# Crystals of space group P-6m2 that contain tellurium, with densities of states near the Fermi level

Listed: densities of states near the Fermi level of 6 crystals of space group P-6m2 that contain tellurium, computed with PW91 in FLEUR. The crystal structures had been relaxed with a different method, rev-vdW-DF2, before these calculations. Mean atomic masses are taken from the formulas, not from the calculations.

```
crystal,mean atomic mass (u),DOS within 0.2 eV of the Fermi level (states/eV per atom)
NbWTe4,131,0.6
TiTeSe,85,0.6
WSnTe4,135,0.4
TaWTe4,146,0.5
ReWTe4,147,0.6
TaReTe4,146,0.8
```

The mean atomic mass and the density of states near the Fermi level appear unrelated here. At 0.8 states/eV per atom, the density of states near the Fermi level of TaReTe4 is the highest in the table. The lowest is that of WSnTe4, at 0.4 states/eV per atom. A close match in mean atomic mass is found for ReWTe4 and TaReTe4, at 147 u and 146 u. In density of states near the Fermi level they are clearly apart, at 0.6 states/eV per atom and 0.8 states/eV per atom.